Calculated formation energy, density and mean nearest-neighbour distance of crystals of two elements

Calculations with MACE-MPA-0 in MACE have now been completed for 14 crystals of two elements, and the table presents the resulting formation energy, density and mean nearest-neighbour distance. Unlike the other columns, the mean atomic mass was not calculated but derived from the formula.

```
crystal             formation energy (eV/atom)  mean atomic mass (u)  density (g/cm³)  mean nearest-neighbour distance (Å)
In2O3 (R3m)                            -1.6531                 55.53             6.59                               2.1529
SiO2 (Pbcn)                            -2.7163                 20.03             4.19                               1.7785
CO2 (I-42d)                            -1.0820                 14.67             3.03                               1.4070
Co3Ge2 (P-6m2)                         -0.1110                 64.41             8.21                               2.3358
AuO2 (rutile)                          -0.0251                 76.32            10.33                               2.0537
AgPd (R-3m)                            -0.0539                107.15            10.78                               2.8407
LiIn (R-3m)                            -0.1908                 60.88             4.65                               3.0382
Li3Ag (P6_3/mmc)                       -0.1556                 32.17             3.08                               2.8301
Al2S3 (R-3c)                           -1.0058                 30.03             2.84                               2.3906
Ga3Pt5 (Cmmm)                          -0.5714                148.07            16.21                               2.6227
NiW2 (fluorite)                         0.7850                142.12            14.96                               2.4863
TiRh (CsCl type)                       -0.7344                 75.39             8.33                               2.6928
KAs2 (cubic Laves)                     -0.1522                 62.98             4.32                               3.1205
MoP (rock salt)                         0.0173                 63.46             7.10                               2.4573
```

The highest formation energy in the table belongs to NiW2 (0.7850 eV/atom), the lowest to SiO2 (-2.7163 eV/atom). Crystals with a higher formation energy tend to have a higher mean atomic mass as well, although the relation is not strict. This does not hold for MoP and Ga3Pt5. The formation energy is 0.0173 eV/atom for MoP and -0.5714 eV/atom for Ga3Pt5, while the mean atomic mass is 63.46 u and 148.07 u, so the mean atomic mass of MoP is lower.